### Crystals that contain sodium: longitudinal speed of sound, volume per atom and bulk modulus

We calculated the longitudinal speed of sound, volume per atom and bulk modulus of 18 crystals that contain sodium with PBE, using SIESTA. The results are collected in the table.

| crystal | structure | longitudinal speed of sound (km/s) | volume per atom (Å³) | bulk modulus (GPa) |
|---|---|---|---|---|
| NaLiNb2O4 | P-3m1 | 7.05 | 10.5 | 145 |
| Na3LiH4 | Pm-3m | 6.53 | 12.9 | 25 |
| NaLiMgC2O6 | R3 | 6.16 | 10.6 | 50 |
| Na2LiAlF6 | Fm-3m | 6.02 | 11.1 | 57 |
| Na2O | antifluorite | 6.01 | 14.8 | 45 |
| NaF | rock salt | 5.49 | 13.2 | 42 |
| NaLaO2 | I4_1/amd | 5.42 | 16.9 | 87 |
| Na2LaLuO4 | I-4m2 | 5.17 | 15.0 | 91 |
| NaZnP | P4/nmm | 4.81 | 19.0 | 45 |
| NaPF6 | Fm-3m | 4.68 | 15.3 | 31 |
| NaHF2 | R-3m | 4.66 | 12.5 | 29 |
| NaLiBrCl | R3m | 4.05 | 22.0 | 26 |
| Na2Sn2O3 | R-3m | 3.83 | 19.3 | 34 |
| NaInSe2 | R-3m | 3.76 | 25.2 | 38 |
| Na4Br3F | Pm-3m | 3.69 | 24.8 | 22 |
| NaCdP | P6_3mc | 3.60 | 25.6 | 29 |
| NaSbF6 | Fm-3m | 3.59 | 19.2 | 25 |
| Na3SbSe4 | I-43m | 2.78 | 27.5 | 19 |

At the top of the range for bulk modulus was NaLiNb2O4 with 145 GPa. At the bottom was Na3SbSe4 with 19 GPa. There was a general trend in the table for the longitudinal speed of sound to be higher when the bulk modulus was higher. Comparing NaZnP with Na3LiH4 gave an exception. NaZnP had a higher bulk modulus, 45 GPa against 25 GPa, and still a longitudinal speed of sound that was lower, 4.81 km/s against 6.53 km/s.